Calculated volume per atom, effective electron mass and band gap for crystals that contain sulfur

The table listed the volume per atom, effective electron mass and band gap of 16 crystals that contain sulfur, calculated with r2SCAN+D3(BJ) in VASP.

| crystal | structure | volume per atom (Å³) | electron mass (mₑ) | band gap (eV) |
|---|---|---|---|---|
| H2SO3 | P1 | 10.4 | 1.5 | 5.86 |
| GaS | P6_3mc | 21.4 | 0.5 | 1.89 |
| SbSCl | Pnma | 25.2 | 0.7 | 1.86 |
| Ga2SeS | P3m1 | 23.0 | 0.6 | 1.67 |
| Al2SeS | R3m | 23.2 | 0.5 | 1.64 |
| Si3GeS8 | I-42m | 21.1 | 0.6 | 1.62 |
| PtSn3S8 | P-3m1 | 21.8 | 1.4 | 1.61 |
| HfS2 | CdI2 type | 22.2 | 0.6 | 1.36 |
| Cs2S | rutile | 54.0 | 0.4 | 1.35 |
| BiSb3S6 | Cm | 25.6 | 0.3 | 1.30 |
| Ga3In3Se4S2 | Cm | 26.1 | 0.2 | 1.17 |
| GaIn3Se2S2 | P3m1 | 26.7 | 0.2 | 1.14 |
| Ga8Te3Se3S2 | Pm | 25.9 | 0.2 | 1.08 |
| HfSn2S6 | C2/m | 22.9 | 0.8 | 1.05 |
| HfSn3Se2S6 | C2/m | 23.7 | 0.5 | 0.83 |
| HfPt3Se5S3 | Pm | 21.5 | 0.5 | 0.51 |

No crystal in the table exceeded Cs2S in volume per atom, which came to 54.0 Å³, and none fell below H2SO3, at 10.4 Å³. A larger effective electron mass mostly went together with a smaller volume per atom. The tendency did not hold for SbSCl and GaS. With a larger effective electron mass (0.7 mₑ against 0.5 mₑ), SbSCl nevertheless had the larger volume per atom of the two (25.2 Å³ against 21.4 Å³).

Whether every one of these crystals can be made was not shown by these calculations. Some of them exist only on paper.